**Point defects in crystals that contain hafnium: distance to the site's neighbours and change in volume per atom**

Here are 11 point defects in crystals that contain hafnium with their distance to the site's neighbours and change in volume per atom. The values come from PET-OMAD-S calculations run in UPET 0.3.1.

```
crystal     crystal structure                                                               defect  mean distance to neighbours (Å)  change in volume (%)
ZrHf2TiO8               I-42m                                           La-doped, cell of 48 atoms                            2.432                   3.3
HfZn2             cubic Laves                                                             12.5% Ta                            2.996                  -1.2
Hf2Al3Au                 R-3m                                                               25% Zr                            3.118                   0.5
Hf3CN2                  P-3m1                                                                25% B                            2.353                   3.3
Zr2Hf3N5                 R-3m                                            O-doped, cell of 30 atoms                            2.335                   0.1
Hf2TiNb3N6               P3m1                                            C-doped, cell of 48 atoms                            2.202                   0.2
ZrHfCu2Si4               P4mm                                           Ga-doped, cell of 32 atoms                            2.475                   0.4
HfCo2Si2               I4/mmm  Zr-doped, −1.5% biaxial strain in the (001) plane, cell of 25 atoms                            2.937                   0.2
ZrHfN2                  P-6m2                                                              12.5% P                            2.587                   6.1
Hf5N4                    R-3m                                           Ta-doped, cell of 36 atoms                            2.242                  -0.5
Zr2HfN3                I4/mmm                                            P-doped, cell of 30 atoms                            2.438                   3.6
```

Of all the crystals listed, Hf2Al3Au with 25% Zr has the largest distance to the site's neighbours and C-doped Hf2TiNb3N6 the smallest distance to the site's neighbours: 3.118 Å and 2.202 Å, respectively. In this set, knowing the distance to the site's neighbours doesn't tell you much about the change in volume per atom. A similar distance to the site's neighbours doesn't mean a similar change in volume per atom here. Hf3CN2 with 25% B and O-doped Zr2Hf3N5 have 2.353 Å and 2.335 Å, but 3.3 % and 0.1 %.